Crystals of three elements, computed densities of states near the Fermi level

Calculations with rSCAN in VASP gave densities of states near the Fermi level for 9 crystals of three elements. The results are listed below. Before these calculations, the structures had been relaxed with r2SCAN. The mean atomic mass comes from the formula, not from the calculations.

```
crystal   structure  DOS within 0.2 eV of the Fermi level (states/eV per atom)  mean atomic mass (u)
RuMo2Si6      P-3m1                                                       0.52                 51.28
Al4Ni3Pt     P4/mmm                                                       0.39                 59.89
TiTaN2         P3m1                                                       0.69                 64.21
Al3RhRu2       Cmmm                                                       0.61                 64.33
W3Mo2N5          Cm                                                       0.52                 81.35
Pd4SiGe3         Pm                                                       0.24                 83.96
LiGa2Ir     Heusler                                                       0.36                 84.65
Ta3NbMo4     P4/mmm                                                       0.65                127.44
NbW3Mo2        Amm2                                                       0.42                139.39
```

No clear link between the mean atomic mass and the density of states near the Fermi level appears here. TiTaN2 has the highest density of states near the Fermi level in the table, 0.69 states/eV per atom. The lowest density of states near the Fermi level belongs to Pd4SiGe3, with 0.24 states/eV per atom.